The data set covers 11 elemental crystals. For each of them it gives the density, Drude plasma energy and product of resistivity and mean free path, calculated with vdW-DF-C09 using SIESTA.

<table>
<tr><th>crystal</th><th>structure</th><th>density (g/cm³)</th><th>Drude plasma energy (eV)</th><th>resistivity × mean free path (×10⁻¹⁶ Ω m²)</th></tr>
<tr><td>Li</td><td>hcp</td><td>0.566</td><td>6.55</td><td>9.604</td></tr>
<tr><td>Pd</td><td>fcc</td><td>12.167</td><td>7.37</td><td>4.195</td></tr>
<tr><td>Mg</td><td>hcp</td><td>1.792</td><td>7.76</td><td>9.556</td></tr>
<tr><td>Re</td><td>hcp</td><td>21.146</td><td>7.79</td><td>5.778</td></tr>
<tr><td>Pt</td><td>fcc</td><td>21.448</td><td>8.79</td><td>3.502</td></tr>
<tr><td>In</td><td>R-3m</td><td>7.193</td><td>9.43</td><td>7.972</td></tr>
<tr><td>In</td><td>Cmcm</td><td>7.154</td><td>9.75</td><td>7.781</td></tr>
<tr><td>In</td><td>hcp</td><td>7.142</td><td>9.75</td><td>7.587</td></tr>
<tr><td>Rh</td><td>fcc</td><td>12.563</td><td>10.12</td><td>3.240</td></tr>
<tr><td>In</td><td>I4/mmm</td><td>7.221</td><td>10.32</td><td>7.465</td></tr>
<tr><td>Ir</td><td>fcc</td><td>22.503</td><td>10.74</td><td>3.660</td></tr>
</table>

At the top end of the density range stands Ir with 22.503 g/cm³. The bottom end is Li with 0.566 g/cm³. As a tendency, product of resistivity and mean free path drops as density grows. Entries with a higher density generally show a smaller product of resistivity and mean free path. One exception is In (R-3m): its density is higher than that of In (hcp) (7.193 g/cm³ against 7.142 g/cm³), yet its product of resistivity and mean free path is larger, at 7.972 ×10⁻¹⁶ Ω m² against 7.587 ×10⁻¹⁶ Ω m².